Below are the change in volume per atom, distance to the site's neighbours and substitution energy for 7 point defects in crystals that contain titanium, calculated with PBE as implemented in CP2K 2026.2.

```
crystal    crystal structure                                                               defect  change in volume (%)  mean distance to neighbours (Å)  substitution energy (eV)
TiAl4Cu                 Cmmm                                           Fe-doped, cell of 24 atoms                -1.270                           2.5886                      -0.6
Sr2TiTaO6             P4/mmm                                           Na-doped, cell of 40 atoms                -0.782                           2.8580                       1.4
TiTaAl6                 Cmmm  Cd-doped, +1.5% biaxial strain in the (001) plane, cell of 32 atoms                 0.766                           2.8755                       1.4
SrTiO3      cubic perovskite                                           Ba-doped, cell of 40 atoms                 0.911                           2.8367                       0.4
TiNiSi2               P4/mmm                                           Sc-doped, cell of 32 atoms                 1.194                           2.6842                       0.2
KLaTi2O6                Amm2                                           Hf-doped, cell of 30 atoms                 2.165                           2.0630                      -1.4
Ti2CuS4               spinel                                           In-doped, cell of 28 atoms                 3.313                           2.4548                       0.7
```

As a rough rule in this table, the distance to the site's neighbours is larger for crystals whose substitution energy is higher, although not every pair follows it. The trend breaks for In-doped Ti2CuS4 relative to Sc-doped TiNiSi2, where a higher substitution energy (0.7 eV rather than 0.2 eV) comes with a distance to the site's neighbours that is smaller, namely 2.4548 Å rather than 2.6842 Å.